The table below lists the bulk modulus, Poisson's ratio and Debye temperature of 7 crystals of space group C2 that contain selenium, calculated with PBEsol in GPAW 26.7.0. The mean atomic mass in the table is not a result of the calculations but follows directly from the formula.

```json
[
  {"crystal": "Li2Ga2TeSe3", "bulk modulus (GPa)": 36.44, "Poisson's ratio": 0.3148, "elastic Debye temperature (K)": 215.22, "mean atomic mass (u)": 64.73},
  {"crystal": "SiGeSn2Se4S4", "bulk modulus (GPa)": 17.24, "Poisson's ratio": 0.2504, "elastic Debye temperature (K)": 176.49, "mean atomic mass (u)": 65.19},
  {"crystal": "Ga2CuAgTe2Se2", "bulk modulus (GPa)": 58.69, "Poisson's ratio": 0.3315, "elastic Debye temperature (K)": 220.71, "mean atomic mass (u)": 90.50},
  {"crystal": "Ga4Ag2As2Se3S", "bulk modulus (GPa)": 67.97, "Poisson's ratio": 0.3430, "elastic Debye temperature (K)": 245.31, "mean atomic mass (u)": 76.12},
  {"crystal": "Ga4Ag2As2SeS3", "bulk modulus (GPa)": 72.43, "Poisson's ratio": 0.3436, "elastic Debye temperature (K)": 264.62, "mean atomic mass (u)": 68.30},
  {"crystal": "HfTiSe2S2", "bulk modulus (GPa)": 13.24, "Poisson's ratio": 0.2559, "elastic Debye temperature (K)": 143.20, "mean atomic mass (u)": 74.74},
  {"crystal": "HfSnSe2S2", "bulk modulus (GPa)": 12.54, "Poisson's ratio": 0.2627, "elastic Debye temperature (K)": 128.71, "mean atomic mass (u)": 86.54}
]
```

The Poisson's ratio ranges from 0.2504 for SiGeSn2Se4S4 up to 0.3436 for Ga4Ag2As2SeS3. We can see a general tendency here: where the bulk modulus is higher, the Poisson's ratio is mostly higher as well. The tendency does not hold for SiGeSn2Se4S4 and HfSnSe2S2. With a higher bulk modulus (17.24 GPa against 12.54 GPa), SiGeSn2Se4S4 still has a lower Poisson's ratio (0.2504 against 0.2627). Splitting the table into the 4 crystals that contain gallium and those that do not, we find mean values of the Poisson's ratio of 0.3332 and 0.2563 respectively.

These calculations do not show whether each crystal here can be made, and a few of them exist only on paper.